Calculations with vdW-DF-C09 in SIESTA gave the lattice parameter c and density listed here for 10 crystals of the WC type.

```
crystal  c (Å)  density (g/cm³)
RhW       4.42            16.25
WC        2.84            15.65
WP        3.21            12.32
TaP       3.33            11.26
TiTa      4.82            10.89
MnRu      4.53            10.75
MnCo      4.23             9.38
MoC       2.82             8.73
MoP       3.20             7.34
NbP       3.34             6.52
```

Across the table, the density gave no clear indication of the lattice parameter c. Taken as a group, the 3 crystals that contain tungsten averaged 14.74 g/cm³ in density, the remaining ones 9.27 g/cm³.